Here we look at 10 crystals that contain palladium. Their density of states near the Fermi level and formation energy were calculated with r2SCAN, using GPAW 26.7.0, and are collected in the table. Unlike the other columns, the mean atomic mass comes straight from the formula and not from the calculations.

<table>
<tr><th>crystal</th><th>DOS within 0.2 eV of the Fermi level (states/eV per atom)</th><th>mean atomic mass (u)</th><th>formation energy (eV/atom)</th></tr>
<tr><td>Ni2Pd3PtSi3 (Amm2)</td><td>0.23</td><td>79.6</td><td>-0.63</td></tr>
<tr><td>ZnPd (CsCl type)</td><td>0.40</td><td>85.9</td><td>-0.57</td></tr>
<tr><td>Pd2Pt4Ge3 (Amm2)</td><td>0.22</td><td>134.6</td><td>-0.47</td></tr>
<tr><td>Pd5RuGe3 (Amm2)</td><td>0.49</td><td>94.6</td><td>-0.41</td></tr>
<tr><td>ZrPd3Si2Ge2 (Pm)</td><td>0.46</td><td>76.5</td><td>-0.38</td></tr>
<tr><td>Ni2PdPtGe4 (Pm)</td><td>0.27</td><td>88.7</td><td>-0.36</td></tr>
<tr><td>CoPdSbAs (Pmm2)</td><td>0.54</td><td>90.5</td><td>-0.19</td></tr>
<tr><td>PdPtSn8 (C222)</td><td>0.34</td><td>125.1</td><td>-0.17</td></tr>
<tr><td>FePdTe2 (P-3m1)</td><td>0.61</td><td>104.4</td><td>-0.13</td></tr>
<tr><td>NiPd3 (C2/c)</td><td>0.83</td><td>94.5</td><td>0.01</td></tr>
</table>

- As a rule, the formation energy and the density of states near the Fermi level rise together here, although the rule need not hold for every pair.
- A case that runs against it is PdPtSn8, whose formation energy of -0.17 eV/atom exceeds the -0.41 eV/atom of Pd5RuGe3, while its density of states near the Fermi level of 0.34 states/eV per atom is lower than the value for Pd5RuGe3, 0.49 states/eV per atom.
- Of the crystals in the table, NiPd3 has the highest formation energy, 0.01 eV/atom, and Ni2Pd3PtSi3 the lowest, -0.63 eV/atom.